For 10 point defects in crystals that contain germanium, the maximum shift of a host atom, outward shift of the neighbours and defect formation energy were calculated with PET-OMat-S using UPET 0.3.1. The results are given in the table below.

| crystal | crystal structure | defect | max. shift of a host atom (Å) | mean outward shift of neighbours (Å) | defect formation energy (eV) |
|---|---|---|---|---|---|
| CaBe2Ge2 | P4/nmm | Ca-on-Ge antisite (5-fold site), cell of 30 atoms | 0.645 | 0.505 | 3.3 |
| Zn2GeO4 | I-42d | Ge vacancy, cell of 27 atoms | 0.302 | 0.182 | 10.7 |
| SiGeSn2 | P3m1 | Ge-on-Si antisite (next to 1 Ge and 3 Sn), cell of 32 atoms | 0.042 | 0.039 | -0.2 |
| ZnNi2Ge | Heusler | Ni-on-Zn antisite, cell of 32 atoms | 0.068 | 0.020 | 0.1 |
| ZnCu6Ge | P-6m2 | Cu vacancy (site 2 of 2), cell of 23 atoms | 0.087 | -0.029 | 0.6 |
| Si5Ge | I-4m2 | Si-on-Ge antisite, cell of 30 atoms | 0.039 | -0.039 | 0.0 |
| SiGe5N8 | I-4 | N vacancy (next to 3 Ge), cell of 27 atoms | 0.116 | -0.084 | 2.1 |
| Ge7Sn3 | R3m | Ge-on-Sn antisite (site 1 of 3), cell of 30 atoms | 0.176 | -0.144 | -0.4 |
| SiGe5 | Imm2 | Si vacancy, cell of 29 atoms | 0.343 | -0.287 | 2.4 |
| Si3Ge2C | Cm | Si vacancy (site 3 of 6), cell of 35 atoms | 0.419 | -0.358 | 1.3 |

The defect formation energy was highest for the Ge vacancy in Zn2GeO4 (10.7 eV) and lowest for the Ge-on-Sn antisite in Ge7Sn3 (-0.4 eV). Crystals with a higher defect formation energy generally had a larger maximum shift of a host atom, although the trend was not strict. Compared with the Ge-on-Sn antisite in Ge7Sn3, the Ni-on-Zn antisite in ZnNi2Ge had a higher defect formation energy (0.1 eV against -0.4 eV) but a smaller maximum shift of a host atom (0.068 Å against 0.176 Å), contrary to the trend. Defect energies were calculated for neutral defects, with atoms exchanged with the pure elements.